### Calculated formation energy and mean nearest-neighbour distance of crystals of space group C2 that contain phosphorus

For this exercise we take 8 crystals of space group C2 that contain phosphorus and tabulate their formation energy and mean nearest-neighbour distance, values that were calculated with PET-OMat-S using UPET.

```json
[
  {"crystal": "Nb4AsP3", "formation energy (eV/atom)": -0.895, "mean nearest-neighbour distance (Å)": 2.56},
  {"crystal": "Nb3AsP2", "formation energy (eV/atom)": -0.871, "mean nearest-neighbour distance (Å)": 2.55},
  {"crystal": "Tl2CuAgSn4P8", "formation energy (eV/atom)": 0.014, "mean nearest-neighbour distance (Å)": 2.47},
  {"crystal": "Al6Sb2AsP3", "formation energy (eV/atom)": -0.393, "mean nearest-neighbour distance (Å)": 2.46},
  {"crystal": "AlGa2In3P6", "formation energy (eV/atom)": -0.342, "mean nearest-neighbour distance (Å)": 2.44},
  {"crystal": "AlGaAsP", "formation energy (eV/atom)": -0.457, "mean nearest-neighbour distance (Å)": 2.42},
  {"crystal": "Zn2Si2As3P", "formation energy (eV/atom)": -0.220, "mean nearest-neighbour distance (Å)": 2.35},
  {"crystal": "Ta3Nb3PN5", "formation energy (eV/atom)": -0.929, "mean nearest-neighbour distance (Å)": 2.22}
]
```

No clear connection between the mean nearest-neighbour distance and the formation energy can be read from these values. A similar mean nearest-neighbour distance does not guarantee a similar formation energy. For Tl2CuAgSn4P8 and Al6Sb2AsP3 the mean nearest-neighbour distance is 2.47 Å and 2.46 Å, but the formation energy is 0.014 eV/atom and −0.393 eV/atom. Averaging the formation energy over the 3 crystals that contain niobium gives −0.898 eV/atom, compared with −0.280 eV/atom for the rest.